For 9 crystals of space group Imm2 that contain antimony, I ran LDA calculations in VASP 6.6.1 and collected the density, band gap and mean nearest-neighbour distance in the table below. The mean atomic mass column needs no calculation, since it is fixed by the formula.

```
crystal     density (g/cm³)  mean atomic mass (u)  band gap (eV)  mean nearest-neighbour distance (Å)
Al3SbAsP              3.620                    51           0.98                                2.454
Al4GaSb5              4.565                    79           0.92                                2.643
Al2GaSb3              4.752                    81           0.74                                2.636
B3SbAsP               5.144                    43           0.48                                2.052
Ga3SbAsP              5.251                    73           0.29                                2.436
AlInBSb3              5.466                    86           0.00                                2.519
Sb3N5                 7.220                    54           0.00                                2.037
Ba2Sr2BiSb            5.611                   130           0.00                                3.430
In3SbAsP              5.557                    95           0.00                                2.617
```

There is a tendency for the band gap to be smaller where the density is higher. Averaged over the 4 entries that contain aluminium, the band gap is 0.66 eV. The remaining crystals average 0.15 eV.

With LDA, volumes are usually slightly underestimated compared with measurements, so densities are slightly too high.